Calculated change in volume per atom, distance to the site's neighbours and maximum atomic spin moment of point defects in crystals that contain oxygen

The 10 point defects in crystals that contain oxygen below are listed with their change in volume per atom, distance to the site's neighbours and maximum atomic spin moment, computed by PBEsol in the unnamed plane-wave code.

```
crystal	crystal structure	defect	change in volume (%)	mean distance to neighbours (Å)	max. spin moment of an atom (μB)
MnHO2	P2_1/c	N-doped, cell of 32 atoms	-2.366	1.06	3.03
SrRuP2O8	C2/m	12.5% N	1.177	1.67	0.43
Ba4Ta2O9	P6_3/m	Ti-doped, cell of 30 atoms	-1.005	1.84	0.17
ZrSiO4	C2	16.7% Ga	2.889	1.86	0.37
MgZn4Cd3O8	Cm	25% Cu	-0.979	1.99	0.55
Zn2PHO5	P-1	Cu-doped, cell of 36 atoms	-0.234	2.03	0.63
AlGaO3	Cm	Zn-doped, cell of 30 atoms	0.557	2.06	0.11
CaGe2O5	Pbam	P-doped, cell of 32 atoms	4.894	2.23	0.40
BaTiO3	R3m	Si-doped, cell of 35 atoms	5.461	2.39	0.63
BaZrO3	cubic perovskite	8.33% P	8.076	2.50	0.44
```

No crystal in the table exceeds BaZrO3 with 8.33% P in distance to the site's neighbours (2.50 Å), and none falls below N-doped MnHO2 (1.06 Å). The table shows a broad positive relation between change in volume per atom and distance to the site's neighbours: a larger change in volume per atom usually accompanies a larger distance to the site's neighbours. An exception is SrRuP2O8 with 12.5% N: its change in volume per atom is larger than that of MgZn4Cd3O8 with 25% Cu (1.177 % against -0.979 %), yet its distance to the site's neighbours is smaller (1.67 Å against 1.99 Å). Mean distance to the site's neighbours: 2.24 Å for the 3 crystals that contain barium, 1.84 Å for the rest.